For 11 crystals that contain ruthenium, densities of states near the Fermi level were calculated with BLYP in SIESTA and are tabulated below. Geometries come from an earlier relaxation with PBEsol. The mean atomic mass requires no calculation beyond the formula.

```
crystal     structure  mean atomic mass (u)  DOS within 0.2 eV of the Fermi level (states/eV per atom)
Ni2RuSi6        P-3m1                 43.00                                                      0.251
CoRuSi4        P4/mmm                 45.39                                                      0.421
La2AlRuO6        I4/m                 50.19                                                      0.442
Al5Cu3Ru2        C2/m                 52.77                                                      0.369
Al5Rh4Ru         P4/m                 64.76                                                      0.157
NbCo3Cu3Ru      P-4m2                 70.18                                                      0.954
NiRu             R-3m                 79.88                                                      1.333
RuMo          WC type                 98.51                                                      0.911
RhRu3            R-3m                101.53                                                      1.046
TaRhRu2        P4/mmm                121.50                                                      0.947
CoIr2Ru2          R3m                129.10                                                      1.118
```

Extremes of density of states near the Fermi level: NiRu at 1.333 states/eV per atom and Al5Rh4Ru at 0.157 states/eV per atom. Density of states near the Fermi level and mean atomic mass tend to increase together across the table. Counter to this, the mean atomic mass of CoRuSi4 (45.39 u) is lower than that of Al5Rh4Ru (64.76 u), although CoRuSi4 has the higher density of states near the Fermi level (0.421 states/eV per atom against 0.157 states/eV per atom). Likewise, the higher density of states near the Fermi level of NiRu relative to TaRhRu2 (1.333 states/eV per atom vs. 0.947 states/eV per atom) coincides with a lower mean atomic mass (79.88 u vs. 121.50 u). Despite similar densities of states near the Fermi level, 0.954 states/eV per atom and 0.947 states/eV per atom, the mean atomic mass of NbCo3Cu3Ru (70.18 u) differs clearly from that of TaRhRu2 (121.50 u). The mean density of states near the Fermi level is 0.323 states/eV per atom for the 3 crystals that contain aluminium and 0.873 states/eV per atom for all others.